## Outward shift of the neighbours and maximum shift of a host atom for a set of point defects in crystals that contain oxygen

For 17 point defects in crystals that contain oxygen, the table gives the outward shift of the neighbours and maximum shift of a host atom. The calculations used CHGNet 0.3.0+D3(BJ) as implemented in the chgnet package.

| crystal | crystal structure | defect | mean outward shift of neighbours (Å) | max. shift of a host atom (Å) |
|---|---|---|---|---|
| AlCuMo2O8 | P2 | Al-on-Mo antisite (4-fold site), cell of 24 atoms | 0.00 | 0.16 |
| Si2CO6 | C2 | Si-on-C antisite, cell of 36 atoms | 0.21 | 0.22 |
| NaCrO2 | R-3m | Cr vacancy, cell of 27 atoms | 0.21 | 0.23 |
| ZnSiO3 | R32 | Si vacancy, cell of 39 atoms | 0.20 | 0.30 |
| LiTaO3 | Cmcm | Li vacancy, cell of 29 atoms | 0.14 | 0.24 |
| HfO2 | – | Hf vacancy, sheet, cell of 35 atoms | 0.28 | 0.28 |
| LiCo3O6 | C2/m | Co vacancy (site 2 of 2), cell of 29 atoms | 0.14 | 1.70 |
| Li2TaNbO6 | R3 | Nb-on-Li antisite (site 2 of 2), cell of 40 atoms | 0.01 | 0.18 |
| Li2HfWO6 | R3 | Hf vacancy, cell of 39 atoms | 0.19 | 0.60 |
| Ba2HfTiO6 | Fm-3m | Hf vacancy, cell of 39 atoms | 0.08 | 0.09 |
| AlInCdO4 | Imma | Cd vacancy, cell of 27 atoms | 0.05 | 0.14 |
| ZrHfTi2O8 | I-4 | Ti vacancy (site 1 of 2), cell of 23 atoms | 0.21 | 0.33 |
| NaCoO2 | R-3m | Na vacancy, cell of 27 atoms | 0.03 | 0.11 |
| SrTiO3 | P4/mmm | Ti vacancy, +1.5% biaxial strain in the (001) plane, cell of 29 atoms | 0.08 | 0.12 |
| NiO2 | P-3m1 | Ni vacancy, −0.5% biaxial strain in the (0001) plane, cell of 26 atoms | 0.02 | 0.04 |
| MgZnO2 | P3m1 | Zn vacancy (site 3 of 3), cell of 35 atoms | 0.27 | 0.48 |
| ZrHfSi2O8 | I-4m2 | Zr vacancy, cell of 47 atoms | 0.10 | 0.20 |

Where the outward shift of the neighbours is larger, the maximum shift of a host atom is usually larger too. Compare the Hf vacancy in HfO2 and the Co vacancy in LiCo3O6. The outward shift of the neighbours is 0.28 Å for the Hf vacancy in HfO2 and 0.14 Å for the Co vacancy in LiCo3O6. The maximum shift of a host atom of the Hf vacancy in HfO2, 0.28 Å, is nevertheless smaller than that of the Co vacancy in LiCo3O6, 1.70 Å. The Co vacancy in LiCo3O6 has the largest maximum shift of a host atom, at 1.70 Å, and the Ni vacancy in NiO2 the smallest, at 0.04 Å.